**Table of volume per atom and density for crystals of three elements**

Listed here are 10 crystals of three elements with their volume per atom and density, as calculated with PBE in SIESTA 5.4.2. Mean atomic masses are taken from the formula of each crystal. They are not calculated results.

| crystal | volume per atom (Å³) | mean atomic mass (u) | density (g/cm³) |
|---|---|---|---|
| TaNbSe5 (I4mm) | 40.018 | 95.5 | 3.96 |
| ZrSeS (Imma) | 25.323 | 67.4 | 4.42 |
| Zn4Te3Se (R3m) | 28.754 | 90.4 | 5.22 |
| MgZn2Ag (Heusler) | 16.502 | 65.7 | 6.61 |
| WSeO2 (P4/mmm) | 18.370 | 73.7 | 6.66 |
| Al3CuIr (P3m1) | 15.748 | 67.3 | 7.10 |
| MgAuSn (P6_3mc) | 23.223 | 113.3 | 8.10 |
| Hf3SiO8 (Immm) | 11.583 | 57.6 | 8.26 |
| CoAuSn2 (R3) | 20.388 | 123.3 | 10.04 |
| Mn3IrC (P-4m2) | 11.578 | 73.8 | 10.59 |

The largest volume per atom in the table belongs to TaNbSe5 (40.018 Å³), the smallest to Mn3IrC (11.578 Å³). Where one crystal has a larger volume per atom than another, its density is usually lower. MgAuSn has a larger volume per atom than MgZn2Ag (23.223 Å³ against 16.502 Å³), yet its density is higher: 8.10 g/cm³ against 6.61 g/cm³. Although each atom of MgAuSn takes up more room than in MgZn2Ag, the mean atomic mass of MgAuSn is 113.3 u against 65.7 u. That is why MgAuSn is the denser crystal. Averaged over the 4 crystals that contain selenium, the volume per atom comes to 28.116 Å³, against 16.504 Å³ for the rest.